Below are the maximum zone-centre phonon frequency without LO shift and lattice parameter a for 10 crystals with the rock-salt structure. I obtained every value from PW91 calculations run in Quantum ESPRESSO.

```
crystal,"max. phonon at Γ, no LO shift (cm⁻¹)",a (Å)
TiN,506,4.247
ZnO,212,4.324
TiC,509,4.333
ScN,285,4.509
HfC,424,4.653
InN,247,4.698
YP,240,5.667
YAs,178,5.823
YSb,159,6.199
KCl,129,6.351
```

KCl comes out with the largest lattice parameter a in the table, 6.351 Å, while the smallest lattice parameter a, 4.247 Å, belongs to TiN. Broadly, a crystal with a larger lattice parameter a has a lower maximum zone-centre phonon frequency without LO shift in these results. I note an exception in HfC compared with ZnO: its lattice parameter a is larger (4.653 Å versus 4.324 Å), while its maximum zone-centre phonon frequency without LO shift is higher (424 cm⁻¹ versus 212 cm⁻¹).